Elastic constant C44, maximum zone-centre phonon frequency without LO shift and minimum optical phonon frequency of crystals of space group P-6m2 that contain germanium

The following elastic constant C44, maximum zone-centre phonon frequency without LO shift and minimum optical phonon frequency values were obtained from SevenNet 0.13.0 calculations with SevenNet-l3i5. The set comprised 9 crystals of space group P-6m2 that contain germanium.

\begin{tabular}{lrrr}
\hline
crystal & C44 (GPa) & max. phonon at Γ, no LO shift (cm⁻¹) & min. optical phonon at Γ (cm⁻¹) \\
\hline
HfPd4Ge & 8.94 & 196.84 & -37.57 \\
Ni4GeSn & 8.96 & 271.33 & -49.44 \\
Pd4GePb & 12.35 & 191.97 & 12.22 \\
TiPd4Ge & 16.39 & 219.77 & 39.43 \\
CoPd2RuGe2 & 19.85 & 249.40 & 77.58 \\
Sc2NiGeN4 & 24.87 & 576.01 & 55.28 \\
Pd8SiGe3 & 27.00 & 277.20 & 39.17 \\
Hf4AlGeC2 & 69.98 & 511.23 & 45.19 \\
Ta4AlGeC2 & 85.28 & 576.93 & 49.73 \\
\hline
\end{tabular}

A higher maximum zone-centre phonon frequency without LO shift mostly went together with a higher elastic constant C44. The trend did not hold for Ni4GeSn compared with TiPd4Ge. Although Ni4GeSn had the higher maximum zone-centre phonon frequency without LO shift (271.33 cm⁻¹ versus 219.77 cm⁻¹), its elastic constant C44 (8.96 GPa) was lower than that of TiPd4Ge (16.39 GPa). Sc2NiGeN4 and Ta4AlGeC2 had nearly the same maximum zone-centre phonon frequency without LO shift (576.01 cm⁻¹ and 576.93 cm⁻¹) but clearly different elastic constant C44: 24.87 GPa against 85.28 GPa. Of all entries, Ta4AlGeC2 had the highest elastic constant C44 (85.28 GPa) and HfPd4Ge the lowest (8.94 GPa). Imaginary phonon frequencies were entered in the table as negative values. Each of these meant that the structure was not stable in the form that was computed.